The table below lists the outward shift of the neighbours and defect formation energy of 11 point defects in crystals that contain indium, calculated with MACE-MPA-0 in MACE.

```
crystal     crystal structure                                                       defect  mean outward shift of neighbours (Å)  defect formation energy (eV)
ScAl2In3N6               P3m1            Al-on-In antisite (site 3 of 3), cell of 36 atoms                                  -0.2                         -3.29
AlIn2Sb3                 P3m1                                 Al vacancy, cell of 23 atoms                                  -0.2                          1.34
AlIn4AsP4                 R3m             P-on-In antisite (site 4 of 4), cell of 30 atoms                                  -0.2                          1.60
GaInS2                      –                   Ga-on-In antisite, sheet, cell of 36 atoms                                  -0.2                         -0.39
In3As2P                  P3m1            P-on-In antisite (next to 4 As), cell of 24 atoms                                  -0.1                          1.87
In3Cu8Sn                  R3m  In vacancy (next to 12 Cu, 1 In and 3 Sn), cell of 35 atoms                                  -0.1                          0.43
Ga3InO6                    Cm                    O vacancy (site 5 of 6), cell of 29 atoms                                   0.0                          4.55
ScGa2InO6                  R3                   Ga vacancy (site 1 of 2), cell of 39 atoms                                   0.2                          7.60
Sc2GaInO6                  R3                   Sc vacancy (site 2 of 2), cell of 39 atoms                                   0.2                         12.39
AlGa2In3N6                 Cm                   Ga vacancy (site 1 of 2), cell of 35 atoms                                   0.2                          6.21
Al2GaInN4                  Pm                   Al vacancy (site 1 of 2), cell of 31 atoms                                   0.4                          8.18
```

The outward shift of the neighbours tends to be larger where the defect formation energy is higher, although the trend is not strict. One departure from the trend involves the P-on-In antisite in AlIn4AsP4 and the In vacancy in In3Cu8Sn: the P-on-In antisite in AlIn4AsP4 has the higher defect formation energy of the two (1.60 eV versus 0.43 eV) but the smaller outward shift of the neighbours (-0.2 Å versus -0.1 Å). The 3 crystals that contain oxygen have a mean defect formation energy of 8.18 eV, compared with 1.99 eV for the remainder.